### Outward shift of the neighbours and maximum shift of a host atom for point defects in crystals that contain cadmium

Listed here are 11 point defects in crystals that contain cadmium with their outward shift of the neighbours and maximum shift of a host atom. All values were calculated with PET-OMat-S+D3(BJ) in UPET.

```
crystal      crystal structure                                                                                defect  mean outward shift of neighbours (Å)  max. shift of a host atom (Å)
CdGeAs2                  I-42d                                                          Cd vacancy, cell of 31 atoms                                −0.393                           0.43
Cd2TeSe                   P3m1                Te vacancy, +1.5% biaxial strain in the (0001) plane, cell of 35 atoms                                −0.384                           0.77
ZnCd4TeSe4                 R3m                                            Se vacancy (site 4 of 4), cell of 29 atoms                                −0.324                           0.76
Ga2CdSe4                   I-4                   Cd vacancy, +3% biaxial strain in the (001) plane, cell of 34 atoms                                −0.303                           0.35
ZnCd3S4                   P3m1  Cd vacancy (site 2 of 3), −2.4% biaxial strain in the (0001) plane, cell of 31 atoms                                −0.277                           0.29
Zn2Cd2SeS3                P3m1                                                          Se vacancy, cell of 31 atoms                                −0.260                           0.69
Cd3HgTe2Se2               P3m1                                            Cd vacancy (site 3 of 3), cell of 31 atoms                                −0.239                           0.39
Zn2In2CdO6                 R3m                                                   In-on-Cd antisite, cell of 44 atoms                                −0.101                           0.25
ZnCdW2O8                    P2                                             W vacancy (6-fold site), cell of 23 atoms                                 0.218                           0.41
Mg2ZnCdO4                   Cm                                            Mg vacancy (site 2 of 2), cell of 31 atoms                                 0.362                           0.73
CdHg3I8                  P-42m                                            I vacancy (next to 2 Hg), cell of 23 atoms                                 0.560                           0.56
```

Among these crystals, the largest maximum shift of a host atom belongs to the Te vacancy in Cd2TeSe, at 0.77 Å, and the smallest to the In-on-Cd antisite in Zn2In2CdO6, at 0.25 Å. The outward shift of the neighbours and the maximum shift of a host atom show no clear relation in this table. The 3 crystals that contain tellurium have a mean maximum shift of a host atom of 0.64 Å, while the others average 0.46 Å.